Screening of crystals of space group P6_3/mmc that contain oxygen by band gaps

Using VASP with r2SCAN0, we computed the band gaps for a set of 6 crystals of space group P6_3/mmc that contain oxygen, listed in the table that follows. The crystal structures were relaxed beforehand with PBEsol. The mean atomic mass in the table is not a calculated result but follows directly from each formula.

```
crystal  mean atomic mass (u)  band gap (eV)
InAgO2                   63.7            2.7
GaAgO2                   52.4            3.2
CoAgO2                   49.7            3.8
AlAgO2                   41.7            4.0
ScInO3                   41.6            5.1
GaCuO2                   41.3            3.4
```

Among these crystals, ScInO3 has the largest band gap, at 5.1 eV, while InAgO2 has the smallest band gap, at 2.7 eV. Crystals with a higher mean atomic mass mostly have a smaller band gap, though the trend is not strict. An exception to this trend shows up with AlAgO2 and GaCuO2. Although AlAgO2 has the higher mean atomic mass of the two (41.7 u against 41.3 u), its band gap is larger, at 4.0 eV against 3.4 eV. Close in mean atomic mass (41.7 u and 41.6 u), AlAgO2 and ScInO3 still end up well apart in band gap (4.0 eV and 5.1 eV). Moving down a group changes the band gap in a steady downward way here: AlAgO2 4.0 eV, GaAgO2 3.2 eV, InAgO2 2.7 eV.